### Calculated elastic constant C12, elastic constant C11 and mean nearest-neighbour distance in crystals of space group Fm-3m

Here 13 crystals of space group Fm-3m are listed with elastic constant C12, elastic constant C11 and mean nearest-neighbour distance. These values were calculated in MACE with MACE-MPA-0.

```
crystal,C12 (GPa),C11 (GPa),mean nearest-neighbour distance (Å)
CuAu7,123.6,151,2.91
Nb3Mo,129.8,347,2.83
Li6MnCl8,24.5,54,2.57
BaSrZr2O6,79.8,300,2.29
BaSrHf2O6,84.8,317,2.26
SrCaSn2O6,77.2,283,2.21
Ba2AlSbO6,115.6,200,2.17
BaSrTi2O6,111.3,299,2.16
Sr2FeRuO6,112.6,265,2.14
BaGe2PbO6,125.5,226,2.14
KLaTi2O6,108.4,329,2.12
Ca2MgOsO6,79.8,235,2.10
ZrCd2SiO6,126.3,292,2.01
```

At 347 GPa, Nb3Mo has the highest elastic constant C11 in the table. At the other end stands Li6MnCl8, with 54 GPa. In this table the elastic constant C12 and the elastic constant C11 show no clear relation. Averaged over the 10 crystals that contain oxygen, the elastic constant C11 is 275 GPa. Averaged over the others, it is 184 GPa. Calculations of this kind do not show whether all of these crystals can be made. Some of them exist only on paper.